Here we compare 15 crystals of space group I4mm by their minimum optical phonon frequency, volume per atom, density and maximum zone-centre phonon frequency without LO shift. All values come from calculations with PET-MAD-S 1.6 in UPET.

```
crystal     min. optical phonon at Γ (cm⁻¹)  volume per atom (Å³)  density (g/cm³)  max. phonon at Γ, no LO shift (cm⁻¹)
HfWSe5                                −44.9                  39.6            4.540                                   313
TaVSe5                                −49.1                  37.0            4.023                                   284
TaVS5                                 −89.8                  31.6            2.943                                   465
ZnSn4Te4Se                            −92.9                  30.0            6.260                                   145
Cd5TeSe2S2                             29.9                  23.2            6.537                                   262
BaPtSi3                               114.8                  19.7            7.015                                   340
TaSbO5                               −160.3                  18.3            4.962                                   999
LiLaSi3                               −75.4                  18.3            4.179                                   476
TaVO5                                −200.8                  16.9            4.376                                  1011
LaScInN3                               94.9                  14.5            6.516                                   569
TiW2Si5Ge                             106.2                  13.8            8.428                                   423
Zr4Hf3C2N5                             61.7                  12.2            9.668                                   559
ZrHfNbN3                               94.9                  11.6            9.659                                   555
W2MoSi3C3                            −208.1                  11.4            9.421                                  1125
ScGaInN3                             −124.9                  11.2            6.713                                   680
```

The volume per atom and the maximum zone-centre phonon frequency without LO shift tend to move in opposite directions: a larger volume per atom usually comes with a lower maximum zone-centre phonon frequency without LO shift. The tendency does not hold for TaSbO5 and ZrHfNbN3. Although TaSbO5 has a larger volume per atom (18.3 Å³ against 11.6 Å³), its maximum zone-centre phonon frequency without LO shift is higher than that of ZrHfNbN3 (999 cm⁻¹ against 555 cm⁻¹). HfWSe5 and ZnSn4Te4Se also break the tendency: HfWSe5 has the larger volume per atom, 39.6 Å³ against 30.0 Å³, but its maximum zone-centre phonon frequency without LO shift of 313 cm⁻¹ is higher than the 145 cm⁻¹ of ZnSn4Te4Se. Compare W2MoSi3C3 and ScGaInN3: the volume per atom is 11.4 Å³ and 11.2 Å³, nearly equal, while the maximum zone-centre phonon frequency without LO shift is 1125 cm⁻¹ and 680 cm⁻¹. On average, the maximum zone-centre phonon frequency without LO shift is 251 cm⁻¹ for the 4 crystals that contain selenium and 655 cm⁻¹ for the rest.

A negative value among the phonon frequencies signals an imaginary frequency. It follows that this form of the structure is not stable.